Computed maximum atomic spin moment and Fermi velocity across crystals that contain tin

The table below lists the maximum atomic spin moment and Fermi velocity of 7 crystals that contain tin, all calculated with LDA in FLEUR. These values rest on structures that had already been relaxed with a different method, PBEsol.

| crystal | structure | max. spin moment of an atom (μB) | mean Fermi velocity (×10⁵ m/s) |
|---|---|---|---|
| MnNi2Sn | Heusler | 3.29 | 4.062 |
| MnNiRhSn | F-43m | 3.44 | 3.845 |
| Mn3Sn | I4/mmm | 2.75 | 2.298 |
| MnAg2Sn | Heusler | 3.72 | 6.379 |
| FeRu2Sn | Heusler | 2.97 | 3.003 |
| MnRh2Sn | Heusler | 3.62 | 3.773 |
| TiCo2Sn | Heusler | 0.86 | 2.007 |

By and large, the larger the maximum atomic spin moment, the higher the Fermi velocity. The tendency has exceptions, among them MnRh2Sn and MnNi2Sn. Although the maximum atomic spin moment of MnRh2Sn is larger, at 3.62 μB against 3.29 μB, its Fermi velocity is lower: 3.773 ×10⁵ m/s against 4.062 ×10⁵ m/s.